# Values of minimum direct gap, effective hole mass and effective electron mass in crystals that contain tin

What follows is a table of minimum direct gap, effective hole mass and effective electron mass for 11 crystals that contain tin, computed with LDA in GPAW. The crystal structures themselves had been relaxed beforehand with a different method, rev-vdW-DF2. I should add that the mean atomic mass was not calculated in the runs. You get it from the formula alone.

```
crystal      structure  minimum direct gap (eV)  hole mass (mₑ)  mean atomic mass (u)  electron mass (mₑ)
Sn2Pb2Te3Se         Pm                     0.47             0.2                139.20                0.18
ZnSnSe2            R3m                     0.79             0.4                 85.51                0.34
Sn2SeS3           P3m1                     0.89             0.5                 68.76                0.33
HfSn2SeS5         P3m1                     1.04             0.5                 72.80                0.46
GeSnPI          Pmn2_1                     0.93             0.7                 87.30                0.26
ZrSnS4           P-3m1                     1.40             0.7                 56.36                0.47
SnPb2I6           P3m1                     1.84             0.8                143.83                0.31
CdSnI3Br            Cm                     2.11             0.9                115.29                0.54
GeSnO2            P4mm                     1.91             1.1                 55.83                0.28
SrSnS3             R3m                     0.58             1.3                 60.50                0.25
CdSnF4            R-3m                     3.12             2.7                 51.19                0.56
```

Of the crystals in the table, CdSnF4 has the largest minimum direct gap (3.12 eV) and Sn2Pb2Te3Se the smallest minimum direct gap (0.47 eV). The minimum direct gap and the effective electron mass mostly move together in this table, with a larger minimum direct gap usually meaning a larger effective electron mass. The tendency does not hold for GeSnO2 and ZnSnSe2. Although GeSnO2 has a larger minimum direct gap (1.91 eV against 0.79 eV), its effective electron mass (0.28 mₑ) is smaller than that of ZnSnSe2 (0.34 mₑ). Averaged over the 4 crystals that contain selenium, the minimum direct gap is 0.80 eV. For the remaining crystals the mean is 1.70 eV.